Calculated band gap and ionisation energy of films with (11-20) faces

Consider the following 6 films with (11-20) faces. Their band gap and ionisation energy were calculated using VASP 6.6.1 at the PBE level, and the results are given in the table.

| crystal | crystal structure | film | band gap (eV) | ionisation energy (eV) |
|---|---|---|---|---|
| LuAlO3(11-20) | R3c | 10.5 Å | 3.7 | 6.28 |
| MgZnSeS(11-20) | R3m | 4.0 Å | 3.0 | 6.29 |
| Li2TaSbO6(11-20) | R-3 | 7.8 Å | 2.0 | 7.15 |
| NaBiTeSe(11-20) | R3m | 4.4 Å | 1.7 | 4.83 |
| Ga2InAs3(11-20) | P3m1 | 4.2 Å | 1.5 | 5.20 |
| Si(11-20) | R-3 | 16.5 Å, H-capped | 0.3 | 4.39 |

As a general tendency, where the band gap is larger, the ionisation energy is higher too. Compare LuAlO3(11-20) with Li2TaSbO6(11-20): LuAlO3(11-20) has the larger band gap, 3.7 eV as against 2.0 eV, and yet its ionisation energy (6.28 eV) is lower than that of Li2TaSbO6(11-20) (7.15 eV).